Each row is one of 7 crystals of four elements. The columns give the band gap, minimum optical phonon frequency and electronic permittivity. These are calculated values, obtained with r2SCAN in the unnamed plane-wave code.

| crystal | band gap (eV) | min. optical phonon at Γ (cm⁻¹) | electronic relative permittivity |
|---|---|---|---|
| Mg2TaAlO6 (Fm-3m) | 2.5 | -321.1 | 4.0 |
| Ba2TiSnO6 (Fm-3m) | 3.4 | 126.6 | 4.9 |
| Ba2CdSe2F2 (P-4m2) | 2.4 | 60.8 | 4.5 |
| AlGaBN3 (P3m1) | 3.4 | 146.5 | 4.8 |
| CaZnSi2O6 (C2/c) | 5.0 | 107.3 | 3.1 |
| BaSrTi2O6 (Cm) | 2.6 | 102.8 | 5.4 |
| Mg2Zn2CdS5 (Imm2) | 2.7 | 50.0 | 4.7 |

Sorting by minimum optical phonon frequency roughly sorts by band gap too. Crystals with a higher minimum optical phonon frequency mostly have a larger band gap. Compare AlGaBN3 and CaZnSi2O6. AlGaBN3 has the higher minimum optical phonon frequency, 146.5 cm⁻¹ against 107.3 cm⁻¹. But its band gap is smaller, 3.4 eV against 5.0 eV. CaZnSi2O6 has the largest band gap in the table, 5.0 eV. Ba2CdSe2F2 has the smallest band gap, 2.4 eV. Read negative phonon frequencies as imaginary ones. They mean that the structure is not stable in the form listed.